The table lists density, lattice parameter b and lattice parameter a for 6 crystals of space group Imma, calculated with r2SCAN+D4 in the unnamed plane-wave code.

```
crystal   density (g/cm³)  b (Å)   a (Å)
LaGaO3              7.285  7.736  5.4725
MgAl2O4             3.666  5.701  5.6367
ZnAlGaO4            5.480  5.819  5.7441
InGaZnO4            6.525  6.168  6.0116
MgGaInO4            5.637  6.177  6.0259
GaInCdO4            6.850  6.398  6.1437
```

In this table, a higher density usually comes with a larger lattice parameter b. The tendency fails for InGaZnO4 compared with MgGaInO4. Its density is higher (6.525 g/cm³ against 5.637 g/cm³), but its lattice parameter b is smaller (6.168 Å against 6.177 Å). The lattice parameter b ranges from 5.701 Å for MgAl2O4 to 7.736 Å for LaGaO3.